**Calculated maximum instantaneous d-shell moment and maximum lasting d-shell moment for crystals of space group C2/m**

For 6 crystals of space group C2/m, maximum instantaneous d-shell moment and maximum lasting d-shell moment were calculated with PBEsol+DMFT, using w2dynamics 1.1.5 on the bands of Quantum ESPRESSO 7.5. The table gives the results. The crystal structures were relaxed beforehand with r2SCAN+D3(BJ). The DMFT results are for the paramagnetic state at 600 K. Unlike the other columns, the mean atomic mass needs no calculation. The formula fixes it.

```
crystal,max. instantaneous moment of a d shell (μB),max. lasting moment of a d shell (μB),mean atomic mass (u)
Hf2VTe2S4,2.28,1.75,87.93
Ti2VTe2S4,2.45,1.99,58.90
ZrHfV2Se8,2.03,1.11,83.61
TiGeTe6,1.58,0.07,110.76
TaNbS4,1.69,0.24,67.02
RuSe4,1.36,0.01,83.39
```

Maximum lasting d-shell moment and maximum instantaneous d-shell moment put the crystals in one and the same order. 1.99 μB for Ti2VTe2S4 is the largest maximum lasting d-shell moment listed. The smallest is 0.01 μB, for RuSe4. Split the table into the 3 crystals that contain vanadium and the rest. The mean maximum lasting d-shell moment is 1.62 μB in the first group and 0.11 μB in the second.